For 16 crystals that contain sulfur, the table reports the band gaps. These are calculated values: VASP 6.6.1 was used with r2SCAN+rVV10 throughout. The geometries were not relaxed with the method used for the values here, but with rev-vdW-DF2. The mean atomic mass needs no calculation. It is given by the formula of each crystal.

```
crystal      structure  mean atomic mass (u)  band gap (eV)
Ge2Sb2Te4S         R3m                103.47           0.43
WSeS             P-3m1                 98.29           0.94
NiPt3S4            R3m                 96.52           0.00
W2SeS3              Cm                 90.47           1.08
Sn2SeS          P2_1/m                 87.11           0.79
Nb2PtSe4S2        P3m1                 84.54           0.00
TiReTeSeS2        P3m1                 84.13           0.00
TiPtSe2S2        P-3m1                 77.50           0.00
GeSn3Se5S3        P3m1                 76.65           0.31
SnSeS             P3m1                 76.58           1.04
Ge2Sb2Se2S3       P3m1                 71.43           0.34
Ge2BiSbS5         P3m1                 70.70           0.65
Sc2GeTe2S2         R3m                 68.84           0.00
Ge2SeS            Amm2                 64.07           0.56
Ga2SeS           P-6m2                 62.62           1.50
ZnSnS2           P-6m2                 62.05           0.58
```

Although Ga2SeS and ZnSnS2 are almost equal in mean atomic mass (62.62 u against 62.05 u), the band gap of Ga2SeS is 1.50 eV and that of ZnSnS2 is 0.58 eV. Comparing the mean atomic mass with the band gap across the table, no clear pattern appears. The mean band gap is 0.00 eV for the 3 crystals that contain platinum and 0.63 eV for all the others.